### Maximum atomic spin moment and maximum shift of a host atom of point defects in crystals that contain tungsten

Below are the maximum atomic spin moment and maximum shift of a host atom of 6 point defects in crystals that contain tungsten. The calculations used PBE as implemented in Quantum ESPRESSO 7.5.

```
crystal   crystal structure                               defect  max. spin moment of an atom (μB)  max. shift of a host atom (Å)
Li2TiWO6                 R3  Li-on-Ti antisite, cell of 40 atoms                             0.609                          0.172
WMoO6                  P4cc          W vacancy, cell of 31 atoms                             1.331                          0.207
Co3W             Cu3Au type     B interstitial, cell of 33 atoms                             0.224                          0.117
WO3               ReO3 type          W vacancy, cell of 31 atoms                             0.732                          0.028
BaWO4                I4_1/a    Cu interstitial, cell of 25 atoms                             0.120                          0.608
Ba2MgWO6              Fm-3m         Ba vacancy, cell of 29 atoms                             0.199                          0.097
```

Of all entries, the W vacancy in WMoO6 has the largest maximum atomic spin moment (1.331 μB) and the Cu interstitial in BaWO4 the smallest maximum atomic spin moment (0.120 μB). Sorting the rows by maximum atomic spin moment leaves the maximum shift of a host atom without any recognisable pattern.